The following table gives effective hole mass and minimum direct gap for 7 single layers. The values were obtained from LDA calculations performed with FLEUR. The structures used here are those obtained from an earlier relaxation with PBEsol.

\begin{tabular}{lrr}
\hline
crystal & hole mass (mₑ) & minimum direct gap (eV) \\
\hline
CaCl2 & 2.989 & 5.8 \\
ZrSn2S6 & 0.323 & 1.3 \\
ZrHf2S6 & 0.232 & 1.1 \\
GeSnBi4Se8 & 0.459 & 0.9 \\
GeSnBi4Te8 & 0.563 & 1.0 \\
Ge4TeSe3 & 0.115 & 0.8 \\
GeTe & 0.078 & 0.8 \\
\hline
\end{tabular}

A larger minimum direct gap is, for the most part, accompanied by a larger effective hole mass. ZrSn2S6 and GeSnBi4Te8 run against this tendency. The minimum direct gap of ZrSn2S6 is larger (1.3 eV against 1.0 eV), yet its effective hole mass is smaller (0.323 mₑ against 0.563 mₑ).

The comparison of ZrHf2S6 with GeSnBi4Se8 yields a further exception. Of the two, ZrHf2S6 has the larger minimum direct gap, 1.1 eV as opposed to 0.9 eV. Its effective hole mass, however, is smaller: 0.232 mₑ for ZrHf2S6 against 0.459 mₑ for GeSnBi4Se8. Separating the table into the 4 crystals that contain germanium and the rest gives mean values of minimum direct gap of 0.9 eV and 2.7 eV, respectively.